Listed below are the work function and density of states near the Fermi level of 9 films that contain platinum, as calculated in GPAW 26.7.0 with r2SCAN.

```json
[
  {"crystal": "LaInPt(10-10)", "crystal structure": "P-62m", "film": "19.8 Å", "work function (eV)": 2.878, "DOS within 0.2 eV of the Fermi level (states/eV per atom)": 0.74},
  {"crystal": "TiPtSi2(100)", "crystal structure": "Pmn2_1", "film": "8.0 Å", "work function (eV)": 4.410, "DOS within 0.2 eV of the Fermi level (states/eV per atom)": 0.43},
  {"crystal": "Cu5Pt(100)", "crystal structure": "C2/m", "film": "20.9 Å", "work function (eV)": 4.519, "DOS within 0.2 eV of the Fermi level (states/eV per atom)": 0.32},
  {"crystal": "Cu2Pt(100)", "crystal structure": "I4/mmm", "film": "6.9 Å", "work function (eV)": 4.529, "DOS within 0.2 eV of the Fermi level (states/eV per atom)": 0.42},
  {"crystal": "CoPtSiGe(100)", "crystal structure": "Pmn2_1", "film": "7.0 Å", "work function (eV)": 4.808, "DOS within 0.2 eV of the Fermi level (states/eV per atom)": 0.60},
  {"crystal": "PtIrSiGe(100)", "crystal structure": "Pmn2_1", "film": "7.2 Å", "work function (eV)": 4.902, "DOS within 0.2 eV of the Fermi level (states/eV per atom)": 0.47},
  {"crystal": "TaPt3(100)", "crystal structure": "Pmmn", "film": "9.1 Å", "work function (eV)": 5.037, "DOS within 0.2 eV of the Fermi level (states/eV per atom)": 0.54},
  {"crystal": "AlCu3Pt4(100)", "crystal structure": "I4/mmm", "film": "5.9 Å", "work function (eV)": 5.049, "DOS within 0.2 eV of the Fermi level (states/eV per atom)": 0.41},
  {"crystal": "HgPt3(111)", "crystal structure": "Cu3Au type", "film": "11.6 Å", "work function (eV)": 5.175, "DOS within 0.2 eV of the Fermi level (states/eV per atom)": 0.96}
]
```

The work function ranges from 2.878 eV for LaInPt(10-10) to 5.175 eV for HgPt3(111). The work function does not appear to follow the density of states near the Fermi level in any consistent way across this set of crystals.